For 11 crystals that contain gold I calculated the mean nearest-neighbour distance and density with PET-OMat-S, using UPET, and collected the results in the table below. The mean atomic mass column needs no calculation at all, since the formula fixes it.

| crystal | mean nearest-neighbour distance (Å) | density (g/cm³) | mean atomic mass (u) |
|---|---|---|---|
| MgAuN (half-Heusler) | 2.417 | 8.98 | 78.4 |
| Ca3Au (Pnma) | 3.034 | 3.99 | 79.3 |
| GaAuSeS (R3m) | 2.640 | 8.12 | 94.4 |
| In4Co3Au (P3m1) | 2.624 | 9.26 | 104.1 |
| ScAuGe (P4/nmm) | 2.790 | 7.85 | 104.9 |
| Ag3Au (P6_3/mmc) | 2.933 | 12.10 | 130.1 |
| NiAuSn6Bi2 (C2) | 2.780 | 8.84 | 138.6 |
| Au2S (Pn-3m) | 2.301 | 9.43 | 142.0 |
| NiAu5Sn6 (R-3) | 2.729 | 10.72 | 146.3 |
| AgAu2Sn (Heusler) | 2.953 | 12.99 | 155.1 |
| AuPt3 (Cu3Au type) | 2.836 | 20.13 | 195.6 |

There is no clear trend linking mean atomic mass and mean nearest-neighbour distance among the entries here. MgAuN and Ca3Au have nearly the same mean atomic mass (78.4 u and 79.3 u), but their mean nearest-neighbour distance differs clearly: 2.417 Å against 3.034 Å. Of all the entries, Au2S has the smallest mean nearest-neighbour distance (2.301 Å), while Ca3Au has the largest (3.034 Å).